We report the formation energy and mean nearest-neighbour distance of 9 crystals of space group Cmmm, calculated at the r2SCAN level with VASP 6.6.1.

```
crystal     formation energy (eV/atom)  mean nearest-neighbour distance (Å)
TaNbO5                           -2.86                                 1.91
InWO4                            -2.01                                 1.98
Ba2SrTi3O9                       -3.46                                 2.14
BaCuO2                           -1.79                                 2.15
SrCaZr2O6                        -3.59                                 2.18
Sc7InN8                          -1.92                                 2.24
Ca3MgO4                          -3.10                                 2.30
Sr2I2O                           -2.27                                 2.91
RbKSr2Cl6                        -2.56                                 2.96
```

- We find no clear connection between the formation energy and the mean nearest-neighbour distance in this set.
- For the 4 crystals that contain strontium, the formation energy averages -2.97 eV/atom. The other crystals average -2.34 eV/atom.
- BaCuO2 shows the highest formation energy in the table, at -1.79 eV/atom, while SrCaZr2O6 shows the lowest, at -3.59 eV/atom.